# Crystals of space group P-3m1: calculated density and volume per atom

Listed here are 8 crystals of space group P-3m1 together with their density and volume per atom, as calculated in the unnamed code at the PBEsol level. The mean atomic mass given for each crystal follows from its formula alone.

| crystal | density (g/cm³) | volume per atom (Å³) | mean atomic mass (u) |
|---|---|---|---|
| Ca3As2 | 3.32 | 27.1 | 54.02 |
| Rb | 1.64 | 86.5 | 85.47 |
| Na | 1.01 | 37.8 | 22.99 |
| Pt | 21.48 | 15.1 | 195.08 |
| Si | 2.33 | 20.0 | 28.09 |
| NiO2 | 4.87 | 10.3 | 30.23 |
| Al3Pt2 | 9.86 | 15.9 | 94.22 |
| W2C | 17.40 | 12.1 | 126.56 |

As a rule, though not always, a higher density comes with a smaller volume per atom. Pt and NiO2 run against this trend. The density of Pt is higher (21.48 g/cm³ versus 4.87 g/cm³), while its volume per atom is larger (15.1 Å³ versus 10.3 Å³). Although Pt has the larger volume per atom, it is the denser of the two, because its atoms are heavier on average (195.08 u against 30.23 u for NiO2). Density is mean atomic mass divided by volume per atom, so the heavier atoms more than make up for the extra room.